### Poisson's ratio, mean nearest-neighbour distance, transverse speed of sound and bulk modulus for a set of crystals that contain niobium

This table contains 6 crystals that contain niobium together with their Poisson's ratio, mean nearest-neighbour distance, transverse speed of sound and bulk modulus, each calculated with MACE-MPA-0 as implemented in MACE.

```
crystal    structure  Poisson's ratio  mean nearest-neighbour distance (Å)  transverse speed of sound (km/s)  bulk modulus (GPa)
Na2TaNbO6        R-3             0.33                                 2.09                              3.06               133.6
TiNb2GeC4       P3m1             0.40                                 2.01                              2.43               154.4
NbCr2WN2        P4mm             0.33                                 2.08                              3.07               246.1
Lu2NbAlO7         Cm             0.32                                 1.90                              2.80               119.6
Ti2NbN3         Immm             0.29                                 2.11                              4.49               267.6
NbMoN2         P-3m1             0.30                                 2.20                              4.53               377.2
```

- Among the listed crystals, the mean nearest-neighbour distance is largest for NbMoN2 (2.20 Å) and smallest for Lu2NbAlO7 (1.90 Å).
- In general, the mean nearest-neighbour distance is larger where the transverse speed of sound is higher.
- One deviation concerns NbCr2WN2 and Na2TaNbO6: with 3.07 km/s against 3.06 km/s, NbCr2WN2 has the higher transverse speed of sound, yet its mean nearest-neighbour distance, 2.08 Å, is smaller than the 2.09 Å of Na2TaNbO6.